Crystals of space group F-43m: formation energy, volume per atom and minimum optical phonon frequency

Here are 15 crystals of space group F-43m, each with its formation energy, volume per atom and minimum optical phonon frequency as calculated with PBEsol in VASP 6.6.1.

\begin{tabular}{lrrr}
\hline
crystal & formation energy (eV/atom) & volume per atom (Å³) & min. optical phonon at Γ (cm⁻¹) \\
\hline
In2AuSb & 0.060 & 23.45 & 43 \\
AlCoCuRu & -0.082 & 12.10 & 178 \\
LuYMgOs & -0.160 & 20.65 & 91 \\
AlCoCuRh & -0.318 & 12.08 & 188 \\
Be5Pd & -0.335 & 8.78 & 281 \\
Li2ZnGe & -0.345 & 14.01 & 170 \\
ReTeS & -0.419 & 21.03 & 85 \\
MgZnAl4Te8 & -0.427 & 27.80 & 53 \\
NbAlCuPt & -0.434 & 14.81 & 110 \\
Li2AuBi & -0.456 & 18.71 & 81 \\
LiGaInPt & -0.547 & 15.81 & 116 \\
Li2AuSb & -0.555 & 17.22 & 93 \\
ZnTeO4 & -0.908 & 26.28 & -118 \\
LiHfTiBiO6 & -2.492 & 12.32 & -274 \\
BaSrTiNbO6 & -3.131 & 12.78 & 90 \\
\hline
\end{tabular}

Ordering the crystals by rising volume per atom puts them roughly in order of falling minimum optical phonon frequency. The tendency does not hold for LuYMgOs and LiHfTiBiO6. With 20.65 Å³, LuYMgOs has a larger volume per atom than LiHfTiBiO6 (12.32 Å³), while its minimum optical phonon frequency, 91 cm⁻¹, is higher than that of LiHfTiBiO6 (-274 cm⁻¹). AlCoCuRh and LiHfTiBiO6 are almost level in volume per atom, at 12.08 Å³ and 12.32 Å³. In minimum optical phonon frequency they are well apart, at 188 cm⁻¹ and -274 cm⁻¹.

Negative values in the table are imaginary frequencies. Where one shows up, the structure is not stable as given.